For 7 crystals of two elements, I ran PBEsol+SOC calculations in VASP and collected the minimum direct gaps in the table below. Before these calculations, the structures had been relaxed with PBEsol. The calculations do not produce the mean atomic mass. It is taken from the formula.

```
crystal  structure  minimum direct gap (eV)  mean atomic mass (u)
AlSb      wurtzite                    0.756                    74
AlAs      wurtzite                    1.609                    51
ZnO      rock salt                    2.200                    41
HfO2      fluorite                    3.695                    70
ZrO2      fluorite                    3.758                    41
LiI      rock salt                    4.009                    67
LiI      NiAs type                    4.021                    67
```

There is no clear trend between the mean atomic mass and the minimum direct gap here. LiI (NiAs type) has the largest minimum direct gap in the table at 4.021 eV, and AlSb the smallest minimum direct gap at 0.756 eV.